Band gaps computed for crystals that contain sulfur

What follows is a table of band gaps for 11 crystals that contain sulfur, computed with N12-SX in VASP 6.6.1. Before these calculations, the structures were relaxed with r2SCAN, which is a different method from the one used for the values here. Unlike the other columns, the mean atomic mass is simply worked out from the formula and is not a computed result.

| crystal | band gap (eV) | mean atomic mass (u) |
|---|---|---|
| SiS2 (P3_221) | 3.647 | 31 |
| GaCu2BS4 (I-42m) | 1.918 | 42 |
| AlGaCu2S4 (I-42m) | 2.271 | 44 |
| ScGaCu2S4 (I-42m) | 2.184 | 46 |
| Mg2TeS (I-42d) | 3.596 | 52 |
| CuSbS2 (Pnma) | 1.628 | 62 |
| GaTlCu2S4 (I-42m) | 0.606 | 66 |
| Cu2TeS (I-42d) | 0.000 | 72 |
| PbS2 (I4/mcm) | 0.692 | 90 |
| PbSeS (P4/mbm) | 0.449 | 106 |
| Hg2TeS (I-42d) | 0.000 | 140 |

On the whole, the band gap goes down as the mean atomic mass goes up: where the mean atomic mass is higher, the band gap is mostly smaller. An example that does not fit is Mg2TeS, whose mean atomic mass of 52 u is higher than the 42 u of GaCu2BS4, while its band gap, at 3.596 eV, is larger than the 1.918 eV of GaCu2BS4. Whether all of these crystals can be made is not something these calculations show. Some of them exist only on paper.